Single layers: electron affinity and band gap

Listed below are 9 single layers with their electron affinity and band gap, as obtained from LDA calculations in ABINIT 10.8.3. The crystal structures used here had been relaxed beforehand with PBE.

```
crystal  electron affinity (eV)  band gap (eV)
CdGeCl6                     5.5          2.389
InI                         3.1          2.044
CdSiCl6                     4.2          3.588
CdI2                        4.3          2.318
SnI2                        4.3          1.923
CrS2                        5.2          0.957
PbI2                        4.3          2.350
CdSnCl6                     5.3          2.797
InS                         5.0          1.490
```

No clear relation between the band gap and the electron affinity is seen in this table. The 4 crystals that contain iodine have a mean electron affinity of 4.0 eV, the remaining ones a mean of 5.0 eV.